### Band gaps across crystals that contain sodium

Here we have 16 crystals that contain sodium, and the table gives their band gaps as we calculate them with PBEsol in FLEUR. Before these calculations, we relax the crystal structures with a different method, PBE. The mean atomic mass in the table doesn't come from the calculations. We get it straight from the formula.

| crystal | structure | mean atomic mass (u) | band gap (eV) |
|---|---|---|---|
| NaNbO3 | Amm2 | 32.78 | 2.1 |
| KNaCl2 | P-3m1 | 33.25 | 4.8 |
| Na2ZnS2 | Ibam | 35.10 | 2.3 |
| NaLiTaNbO6 | R3 | 39.98 | 3.2 |
| K5NaSe3 | P-62m | 50.60 | 1.1 |
| Na2ICl | R-3m | 52.08 | 3.0 |
| NaBiO3 | R-3 | 55.99 | 1.1 |
| KNaPbN2 | P-4m2 | 59.46 | 0.0 |
| NaBiO2 | C2/m | 65.99 | 1.5 |
| NaHgCl2 | P4/mmm | 73.62 | 0.0 |
| NaLuSeS | I4_1md | 77.25 | 1.9 |
| NaLaAsI | P4/mmm | 90.93 | 0.2 |
| NaAgAuAs | Amm2 | 100.69 | 0.0 |
| NaPdPtSb | P3m1 | 111.56 | 0.0 |
| CsNaCd8Sb6 | Pmmm | 111.61 | 0.0 |
| KNaPb7 | P3m1 | 168.05 | 0.0 |

The mean atomic mass doesn't separate NaNbO3 from KNaCl2 (32.78 u against 33.25 u), but the band gap does: 2.1 eV against 4.8 eV. When the mean atomic mass goes up, the band gap mostly goes down. Take NaLaAsI and KNaPbN2. The mean atomic mass of NaLaAsI is higher, 90.93 u against 59.46 u, but its band gap, 0.2 eV, is larger than that of KNaPbN2, 0.0 eV. Now look at NaLiTaNbO6 and NaNbO3, which give another exception. The mean atomic mass of NaLiTaNbO6 is higher (39.98 u versus 32.78 u), but its band gap comes out larger than that of NaNbO3 (3.2 eV versus 2.1 eV). If we split the table, the 3 crystals that contain chlorine average 2.6 eV in band gap, while the rest average 1.0 eV.